This table holds calculated values of the mean nearest-neighbour distance and lattice parameter b for 7 crystals of space group Amm2 that contain rhenium. The calculations were done in MACE at the MACE-MPA-0 level.

```json
[
  {"crystal": "Fe3Pd2Re3", "mean nearest-neighbour distance (Å)": 2.643, "b (Å)": 5.3944},
  {"crystal": "MnAl2Re3", "mean nearest-neighbour distance (Å)": 2.567, "b (Å)": 4.1426},
  {"crystal": "Fe3Ni2Re3", "mean nearest-neighbour distance (Å)": 2.556, "b (Å)": 5.2422},
  {"crystal": "Y2Re4SiGeC2", "mean nearest-neighbour distance (Å)": 2.212, "b (Å)": 3.8842},
  {"crystal": "TaReW", "mean nearest-neighbour distance (Å)": 2.751, "b (Å)": 4.5073},
  {"crystal": "Mn3Al2Re", "mean nearest-neighbour distance (Å)": 2.453, "b (Å)": 4.0722},
  {"crystal": "Fe3Pt2Re3", "mean nearest-neighbour distance (Å)": 2.639, "b (Å)": 5.4248}
]
```

Crystals with a larger mean nearest-neighbour distance mostly have a larger lattice parameter b as well, although this is a tendency rather than a strict rule. An exception appears with TaReW and Fe3Pt2Re3. The lattice parameter b of TaReW is smaller (4.5073 Å, against 5.4248 Å for Fe3Pt2Re3), even though TaReW has the larger mean nearest-neighbour distance (2.751 Å, against 2.639 Å). The series Fe3Ni2Re3 2.556 Å, Fe3Pd2Re3 2.643 Å, Fe3Pt2Re3 2.639 Å changes only one element, taken from successive rows of one group. The mean nearest-neighbour distance goes up at some steps and down at others.